I ran PBE calculations in CP2K for 12 films with (100) faces that contain silicon, and the table collects the resulting density of states near the Fermi level and mean nearest-neighbour distance.

```
crystal             crystal structure                     film  DOS within 0.2 eV of the Fermi level (states/eV per atom)  mean nearest-neighbour distance (Å)
Zr2TiNbSi4(100)                     –   8 Å, Nb at the surface                                                       0.66                                 2.52
CoNiSi2(100)                     P2_1                    8.9 Å                                                       0.61                                 2.28
Hf2Ti2Si6GeSn(100)                  –   9 Å, Sn at the surface                                                       0.54                                 2.57
TiIrSi2(100)                   Pmn2_1                    5.9 Å                                                       0.62                                 2.47
Zr2TiTaSi4(100)                     –   7 Å, Ta at the surface                                                       0.65                                 2.52
Ti3AlSi2(100)                       –  10 Å, Al at the surface                                                       0.69                                 2.48
Pd4Si3Ge(100)                       –  11 Å, Ge at the surface                                                       0.48                                 2.48
TiPdSi2(100)                   Pmn2_1                    5.9 Å                                                       0.68                                 2.51
Pd3SiSn2(100)                       –   9 Å, Si at the surface                                                       0.45                                 2.59
ZrTiSi2(100)                        –   7 Å, Ti at the surface                                                       0.64                                 2.51
Zr2TiNiSi4(100)                     –   8 Å, Ni at the surface                                                       0.54                                 2.47
Ti3VSi2(100)                        –   10 Å, V at the surface                                                       0.96                                 2.33
```

Of all the crystals in the table, Ti3VSi2(100) has the highest density of states near the Fermi level, 0.96 states/eV per atom. The lowest density of states near the Fermi level, 0.45 states/eV per atom, belongs to Pd3SiSn2(100). Here the mean nearest-neighbour distance and the density of states near the Fermi level appear to go their own ways. If I separate the 9 crystals that contain titanium from the others, their mean density of states near the Fermi level comes to 0.66 states/eV per atom, compared with 0.51 states/eV per atom.